Density and Young's modulus across crystals of three elements

For 10 crystals of three elements, the density and Young's modulus were calculated with PBEsol. The calculations were run in GPAW, and the results are collected in the table below.

```
crystal          structure  density (g/cm³)  Young's modulus (GPa)
CsGaCl3              Fm-3m              3.7                     33
Li2HgI4              P-42m              4.8                     13
HfTiGe2             P4/mmm              8.4                    107
BaAgBi            P6_3/mmc              7.8                     63
Al2NiCu              P-6m2              5.7                    176
TaNbC                P-3m1             11.5                    301
LuTiRu2            Heusler             11.1                    200
Al2InAs3              P3m1              4.4                     88
TlBiO3    cubic perovskite             10.1                    148
In3As2N              I-4m2              6.1                     75
```

The density and the Young's modulus tend to increase together. HfTiGe2 and Al2NiCu run against this tendency. HfTiGe2 has the higher density (8.4 g/cm³ against 5.7 g/cm³), yet its Young's modulus is lower (107 GPa against 176 GPa). BaAgBi and Al2InAs3 likewise do not follow the tendency. With 7.8 g/cm³, BaAgBi has a higher density than Al2InAs3, which reaches 4.4 g/cm³. The Young's modulus of BaAgBi is nonetheless lower, at 63 GPa against 88 GPa. The density ranges from 3.7 g/cm³ for CsGaCl3 to 11.5 g/cm³ for TaNbC.